Calculated values of the Fermi velocity and density of states near the Fermi level are presented for 11 crystals of space group P3m1 that contain tin. The calculations were carried out with GPAW 26.7.0 at the PBEsol level. The calculations employ structures relaxed in advance with PBE. Values of the mean atomic mass are derived from the formula rather than from the calculations.

| crystal | mean Fermi velocity (×10⁵ m/s) | mean atomic mass (u) | DOS within 0.2 eV of the Fermi level (states/eV per atom) |
|---|---|---|---|
| Ta2GeSn | 3.2 | 138.31 | 1.3 |
| InCuSn | 10.6 | 99.03 | 0.4 |
| VTlSnC | 2.5 | 96.51 | 0.6 |
| SiGeSn2 | 4.2 | 84.53 | 0.3 |
| HfSiSnC | 2.8 | 84.32 | 0.6 |
| VInSnC | 2.7 | 74.12 | 0.7 |
| V2GeSn | 3.0 | 73.31 | 1.1 |
| VGaSnC | 2.5 | 62.85 | 0.6 |
| VSiSnC | 2.5 | 52.44 | 0.5 |
| TiSiSnC | 1.8 | 51.67 | 0.8 |
| VSnBC | 2.5 | 48.12 | 0.6 |

Values of the density of states near the Fermi level range from 0.3 states/eV per atom for SiGeSn2 to 1.3 states/eV per atom for Ta2GeSn. The density of states near the Fermi level and the Fermi velocity do not appear to be related in any systematic way here.